Computed refractive index at 589 nm and median optical transition energy for crystals that contain oxygen

Here we summarize r2SCAN (shifted to the DD-RSH-CAM gap) calculations in VASP of the refractive index at 589 nm and median optical transition energy for 8 crystals that contain oxygen. Unlike the other columns, the mean atomic mass is taken from the formula rather than calculated.

| crystal | structure | refractive index at 589 nm | mean atomic mass (u) | median optical transition energy (eV) |
|---|---|---|---|---|
| SiO2 | P3_221 | 1.4 | 20.03 | 18.967 |
| BaHfP2O8 | P-3m1 | 1.6 | 42.15 | 15.908 |
| LiO | P4_2/mnm | 1.4 | 11.47 | 15.307 |
| KO | P4_2/mnm | 1.5 | 27.55 | 14.305 |
| BaHfAs2O8 | P-3m1 | 1.6 | 49.47 | 14.135 |
| Li8GeSnO8 | Amm2 | 1.6 | 20.83 | 13.988 |
| Sr2TaAlO6 | Fm-3m | 1.9 | 47.92 | 12.578 |
| Sr2TaAlO6 | P4/mmm | 1.9 | 47.92 | 12.071 |

As a rule, the median optical transition energy is lower where the refractive index at 589 nm is higher, with some exceptions. Compare BaHfP2O8 and KO. The refractive index at 589 nm is higher for BaHfP2O8 (1.6 against 1.5), but the median optical transition energy of BaHfP2O8 is higher (15.908 eV against 14.305 eV), contrary to the trend.